Calculated maximum gap near the Fermi level, distance to the site's neighbours, maximum atomic spin moment and change in volume per atom for point defects in crystals that contain gallium

The table lists the maximum gap near the Fermi level, distance to the site's neighbours, maximum atomic spin moment and change in volume per atom of 9 point defects in crystals that contain gallium, as calculated with PBEsol in VASP.

```
crystal    crystal structure                      defect  max. gap near the Fermi level (eV)  mean distance to neighbours (Å)  max. spin moment of an atom (μB)  change in volume (%)
GdGa3O6                   Cm                     16.7% N                                 1.8                             1.91                              6.80                   1.3
ScGa2InO6                 R3                     16.7% N                                 1.6                             2.12                              0.52                   1.9
Sc2AlGaO6                 R3  Ca-doped, cell of 40 atoms                                 4.6                             2.30                              0.09                   0.8
LuAlGa2O6                 R3  Zn-doped, cell of 40 atoms                                 3.0                             2.06                              0.10                   1.7
AlGaO3                   R32                    12.5% Zn                                 3.6                             2.05                              0.11                   1.2
MgGa2O4                 Imma  Zn-doped, cell of 28 atoms                                 2.3                             2.06                              0.14                   0.6
Ti2GaCuO6                 R3  Mn-doped, cell of 40 atoms                                 0.9                             2.04                              4.23                   0.6
GaInO3                   R32                     16.7% N                                 0.6                             2.11                              0.49                   1.7
GaN                 wurtzite  Ca-doped, cell of 36 atoms                                 1.8                             2.23                              0.13                   2.7
```

The maximum atomic spin moment ranges from 0.09 μB for Ca-doped Sc2AlGaO6 to 6.80 μB for GdGa3O6 with 16.7% N. Where the maximum gap near the Fermi level is larger, the maximum atomic spin moment is usually smaller. This does not hold for GdGa3O6 with 16.7% N and GaInO3 with 16.7% N. The maximum gap near the Fermi level of GdGa3O6 with 16.7% N is larger, 1.8 eV against 0.6 eV, while its maximum atomic spin moment is larger, 6.80 μB against 0.49 μB.